# Calculated Young's modulus and longitudinal speed of sound for crystals of space group P-43m

This table holds Young's modulus and longitudinal speed of sound for 13 crystals of space group P-43m. The values come from SevenNet-l3i5 calculations run in SevenNet.

| crystal | Young's modulus (GPa) | longitudinal speed of sound (km/s) |
|---|---|---|
| B4P3N | 296.72 | 10.295 |
| Al3InN4 | 237.57 | 8.145 |
| Al4P3N | 96.60 | 7.782 |
| V4Co4Si3Ge | 109.48 | 6.553 |
| Ga3InN4 | 198.29 | 6.509 |
| AlIn3N4 | 157.30 | 6.043 |
| Si4Ge3C | 97.00 | 5.908 |
| Ga4P3N | 84.53 | 5.381 |
| In4P3N | 71.11 | 4.355 |
| Pt4Si3Ge5 | 29.18 | 3.750 |
| Na3CaLuSe4 | 30.07 | 3.570 |
| Cd4Te3Se | 33.24 | 3.107 |
| Ga3InSb4 | 41.45 | 3.087 |

There is a tendency for the Young's modulus to be higher in crystals whose longitudinal speed of sound is higher. The tendency does not hold for Al4P3N and AlIn3N4. The longitudinal speed of sound of Al4P3N is higher, at 7.782 km/s against 6.043 km/s, but its Young's modulus is lower: 96.60 GPa against 157.30 GPa.

Pt4Si3Ge5 and Ga3InSb4 also go against the tendency. The longitudinal speed of sound of Pt4Si3Ge5 is higher, at 3.750 km/s compared with 3.087 km/s for Ga3InSb4, but its Young's modulus is lower, with 29.18 GPa against 41.45 GPa. For the 7 crystals that contain nitrogen, the mean Young's modulus is 163.16 GPa. For all other crystals it is 56.74 GPa. No crystal here exceeds the Young's modulus of B4P3N, which is 296.72 GPa, and none falls below that of Pt4Si3Ge5, which is 29.18 GPa.